**Crystals of space group Pm that contain carbon: lattice parameter b, volume per atom and bulk modulus**

Listed below are 10 crystals of space group Pm that contain carbon together with their lattice parameter b, volume per atom and bulk modulus, as calculated in UPET at the PET-OMAD-S level.

\begin{tabular}{lrrr}
\hline
crystal & b (Å) & volume per atom (Å³) & bulk modulus (GPa) \\
\hline
SiSnPbC & 3.9201 & 22.2 & 70.64 \\
Si5Ge4SnC2 & 3.0582 & 17.5 & 74.78 \\
Si3Ge2SnC2 & 3.0369 & 15.7 & 95.21 \\
Zr2HfIn3C6 & 3.3736 & 13.1 & 173.37 \\
ZrSi7C8 & 3.1359 & 11.0 & 196.59 \\
HfSi7C8 & 3.1336 & 11.0 & 198.47 \\
Ti4B3C & 2.9689 & 10.0 & 205.03 \\
Si7GeC8 & 3.0979 & 10.5 & 208.79 \\
Ti4Ta2NbMoC8 & 3.0788 & 10.3 & 263.56 \\
TaNbC2 & 2.9493 & 12.0 & 265.56 \\
\hline
\end{tabular}

The bulk modulus ranges from 70.64 GPa for SiSnPbC up to 265.56 GPa for TaNbC2. As a general trend, a crystal with a larger volume per atom tends to have a lower bulk modulus. Compare TaNbC2 with Ti4B3C. The volume per atom is 12.0 Å³ for TaNbC2 and 10.0 Å³ for Ti4B3C, so TaNbC2 has the larger volume per atom, but its bulk modulus is higher: 265.56 GPa against 205.03 GPa. The mean bulk modulus is 80.21 GPa among the 3 crystals that contain tin and 215.91 GPa among those that do not.